We ran PBE calculations in FLEUR for 15 crystals of space group Pmmm, and the table shows the resulting minimum direct gaps. Structure relaxation was done in an earlier step, using PBEsol. The mean atomic mass column needs no calculation of its own, since the formula fixes it. The calculations do not tell us which of these crystals can be made, and a few of them have only been studied on paper.

\begin{tabular}{lrr}
\hline
crystal & mean atomic mass (u) & minimum direct gap (eV) \\
\hline
HfSi2SnO8 & 40 & 1.98 \\
SrSiGePbO6 & 49 & 1.13 \\
Sc3GaN4 & 33 & 0.49 \\
Mg3HgF8 & 35 & 3.10 \\
Si3GeO8 & 24 & 3.95 \\
TiSn3O8 & 44 & 1.06 \\
YAl2InN4 & 39 & 1.22 \\
Mg3ZnF8 & 24 & 5.59 \\
HfTi2GeO8 & 40 & 1.34 \\
YAl2GaN4 & 34 & 2.07 \\
YScAl2N4 & 30 & 0.76 \\
HfTi2SiO8 & 36 & 1.38 \\
RbKBrF & 56 & 4.60 \\
MgAgHBr2 & 59 & 2.37 \\
HfTi3O8 & 38 & 1.32 \\
\hline
\end{tabular}

If you compare mean atomic mass with minimum direct gap row by row, no consistent trend shows up. The largest minimum direct gap in this set belongs to Mg3ZnF8 (5.59 eV). The smallest belongs to Sc3GaN4 (0.49 eV).